**Effective hole mass, effective electron mass, volume per atom and formation energy for a set of crystals that contain cadmium**

The table lists the effective hole mass, effective electron mass, volume per atom and formation energy of 8 crystals that contain cadmium, calculated with PBE in the unnamed plane-wave code.

| crystal | structure | hole mass (mₑ) | electron mass (mₑ) | volume per atom (Å³) | formation energy (eV/atom) |
|---|---|---|---|---|---|
| CdPb2F6 | I4/mmm | 1.10 | 0.449 | 16.2 | −2.21 |
| BaCdSeO | Pm | 0.36 | 0.249 | 24.9 | −1.53 |
| Cd2AgCCl | Imma | 1.16 | 0.238 | 19.0 | 0.27 |
| Ba2Cd2BiAsF2 | P4mm | 0.25 | 0.204 | 25.8 | −1.80 |
| Mg3Cd3Se2S4 | P3m1 | 0.56 | 0.181 | 25.8 | −0.99 |
| MgZnCd2O4 | P3m1 | 0.35 | 0.117 | 14.5 | −1.47 |
| Mg2ZnCd4HgTe8 | Imm2 | 0.16 | 0.061 | 35.0 | −0.52 |
| Cd5TeSe3S | Imm2 | 0.16 | 0.055 | 30.2 | −0.59 |

Where the volume per atom is larger, the effective hole mass tends to be smaller. Compare Cd2AgCCl and MgZnCd2O4: the volume per atom is 19.0 Å³ against 14.5 Å³, so larger for Cd2AgCCl, but the effective hole mass of Cd2AgCCl, 1.16 mₑ, is larger than the 0.35 mₑ of MgZnCd2O4. Of all entries, Mg2ZnCd4HgTe8 has the largest volume per atom, at 35.0 Å³, while MgZnCd2O4 has the smallest, at 14.5 Å³. Whether every crystal here can be made is not shown by such calculations, and some exist only on paper.